The minimum direct gap, ionisation energy, surface energy and electron affinity of 9 films with (11-20) faces that contain nitrogen are given below. These values come from calculations with PBE in GPAW.

| crystal | crystal structure | film | minimum direct gap (eV) | ionisation energy (eV) | surface energy (J/m²) | electron affinity (eV) |
|---|---|---|---|---|---|---|
| BN(11-20) | wurtzite | 10.2 Å | 4.299 | 6.707 | 2.2 | 2.7 |
| AlN(11-20) | wurtzite | 11.0 Å | 2.948 | 5.790 | 2.2 | 2.8 |
| CdSiN2(11-20) | R3m | 6.3 Å | 0.748 | 5.254 | 0.4 | 4.6 |
| ZnSnN2(11-20) | R3m | 6.8 Å | 0.296 | 5.211 | 1.2 | 4.9 |
| Al2InP2N(11-20) | P3m1 | 5.6 Å | 0.720 | 5.122 | 0.5 | 4.5 |
| YAl3N4(11-20) | P3m1 | 6.5 Å | 2.182 | 4.572 | 1.1 | 2.4 |
| ScInN2(11-20) | R-3m | 9.9 Å | 0.400 | 4.260 | 1.9 | 3.9 |
| ScAlN2(11-20) | R-3m | 4.6 Å | 0.303 | 3.635 | 2.9 | 3.4 |
| Ca2NF(11-20) | R-3m | 7.1 Å | 0.947 | 2.895 | 1.1 | 2.0 |

Of all the crystals, ZnSnN2(11-20) has the largest electron affinity, with 4.9 eV. At the other end stands Ca2NF(11-20), with 2.0 eV. Compare any two crystals in the table. In most cases, the one with the larger electron affinity has the smaller minimum direct gap. CdSiN2(11-20) and ScAlN2(11-20) run against this tendency. Although CdSiN2(11-20) has the larger electron affinity (4.6 eV, compared with 3.4 eV for ScAlN2(11-20)), its minimum direct gap of 0.748 eV is larger than the 0.303 eV of ScAlN2(11-20).